This table records the density of states near the Fermi level and work function obtained for 8 films that contain platinum. All values were calculated with PBE in GPAW. Before these calculations, the structures had been relaxed with PBEsol.

```
crystal	crystal structure	film	DOS within 0.2 eV of the Fermi level (states/eV per atom)	work function (eV)
ZnPt(001)	P2_13	7.3 Å	0.367	4.9
Pt2Si(100)	I4/mmm	11.8 Å	0.376	5.2
Zn2NiPt(110)	–	9 Å, Ni at the surface	0.391	4.8
PdPtSiGe(100)	Pmn2_1	7.2 Å	0.393	4.7
BaPtSi3(100)	I4mm	6.6 Å	0.491	3.6
Cu2Pt(100)	I4/mmm	5.5 Å	0.621	5.1
CoCuPt(11-20)	P3m1	6.6 Å	1.038	4.7
CoPt(110)	P4/mmm	9.4 Å	1.322	5.1
```

The work function showed no clear dependence on density of states near the Fermi level across the table. At 5.2 eV, Pt2Si(100) showed the largest work function of the table. BaPtSi3(100) showed the smallest work function, at 3.6 eV.